### The volume per atom, density and band gap of crystals that contain sodium

The table below holds 10 crystals that contain sodium. Its columns give the volume per atom, density and band gap. The values come from calculations with WC in Quantum ESPRESSO.

| crystal | structure | volume per atom (Å³) | density (g/cm³) | band gap (eV) |
|---|---|---|---|---|
| NaRePb2O6 | Fm-3m | 13.305 | 8.981 | 1.47 |
| BaNaRePbO6 | F-43m | 13.697 | 7.877 | 1.96 |
| NaLaHf2O6 | P4/mmm | 13.586 | 7.515 | 3.59 |
| Na2TaNbO6 | R-3 | 11.932 | 5.787 | 2.30 |
| NaLaZr2O6 | P4/mmm | 13.794 | 5.301 | 3.11 |
| Na2Zn3Te4 | P-43m | 29.620 | 4.688 | 0.91 |
| Na2Te | P6_3/mmc | 27.580 | 3.484 | 0.97 |
| Na2Se | P6_3/mmc | 22.750 | 3.040 | 1.07 |
| Na2S | P6_3/mmc | 20.267 | 2.131 | 1.67 |
| NaN3 | R-3m | 14.924 | 1.808 | 4.03 |

The volume per atom and the density tend to move in opposite directions. A larger volume per atom mostly comes with a lower density. An exception appears with Na2Zn3Te4 and NaN3. Of the two, Na2Zn3Te4 has the larger volume per atom: 29.620 Å³ versus 14.924 Å³. Its density, however, is higher: 4.688 g/cm³ versus 1.808 g/cm³.

The denser crystal here is Na2Zn3Te4. This holds although its volume per atom is larger. Its mean atomic mass is 84 u. For NaN3, the mean atomic mass is only 16 u. Heavier atoms more than make up for the extra volume. NaRePb2O6 has the highest density here, 8.981 g/cm³. NaN3 has the lowest, 1.808 g/cm³.